The numbers in this table are calculated, not measured: maximum shift of a host atom, outward shift of the neighbours and defect formation energy for 11 point defects in crystals that contain zinc, from PET-MAD-S 1.6 runs in UPET 0.3.1.

| crystal | crystal structure | defect | max. shift of a host atom (Å) | mean outward shift of neighbours (Å) | defect formation energy (eV) |
|---|---|---|---|---|---|
| Zn2Cd2SeS3 | P3m1 | Cd-on-Zn antisite (next to 4 S), cell of 32 atoms | 0.170 | 0.1 | 0.226 |
| CaHfZnIr | F-43m | Ca-on-Zn antisite, cell of 32 atoms | 0.131 | 0.1 | 1.599 |
| ZnAg6Sn | Pmm2 | Sn-on-Zn antisite, cell of 32 atoms | 0.069 | 0.1 | 0.158 |
| ZrZnNi4 | F-43m | Zr-on-Zn antisite, cell of 24 atoms | 0.115 | 0.0 | -0.101 |
| ZnCu | R-3m | Zn-on-Cu antisite, cell of 32 atoms | 0.037 | 0.0 | 0.262 |
| ZnPd | P4/mmm | Zn-on-Pd antisite, cell of 32 atoms | 0.064 | 0.0 | 0.043 |
| MgZnO2 | P4/mmm | Mg-on-Zn antisite, −0.75% biaxial strain in the (001) plane, cell of 32 atoms | 0.033 | 0.0 | -2.826 |
| Zn2SeS | P-4m2 | S-on-Se antisite, cell of 32 atoms | 0.081 | -0.1 | -0.308 |
| ZnS | R3m | S vacancy (site 3 of 5), cell of 39 atoms | 0.602 | -0.3 | 4.029 |
| MgZn2S3 | I-4m2 | S vacancy (next to 4 Zn), cell of 29 atoms | 0.570 | -0.3 | 4.154 |
| Zn3SeS2 | P3m1 | Se vacancy (site 1 of 2), cell of 35 atoms | 0.565 | -0.3 | 3.755 |

- Of all crystals in the table, the S vacancy in MgZn2S3 has the highest defect formation energy (4.154 eV) and the Mg-on-Zn antisite in MgZnO2 the lowest defect formation energy (-2.826 eV).
- In most cases the crystal with the larger maximum shift of a host atom also has the higher defect formation energy.
- Compare the Zr-on-Zn antisite in ZrZnNi4 with the Zn-on-Cu antisite in ZnCu: maximum shift of a host atom is 0.115 Å and 0.037 Å, defect formation energy is -0.101 eV and 0.262 eV. So the Zr-on-Zn antisite in ZrZnNi4 has the larger maximum shift of a host atom but the lower defect formation energy.
- On average, the defect formation energy is 2.371 eV for the 5 crystals that contain sulfur and -0.144 eV for the others.

For the record: neutral defects only, and the energies assume atoms are exchanged with the pure elements.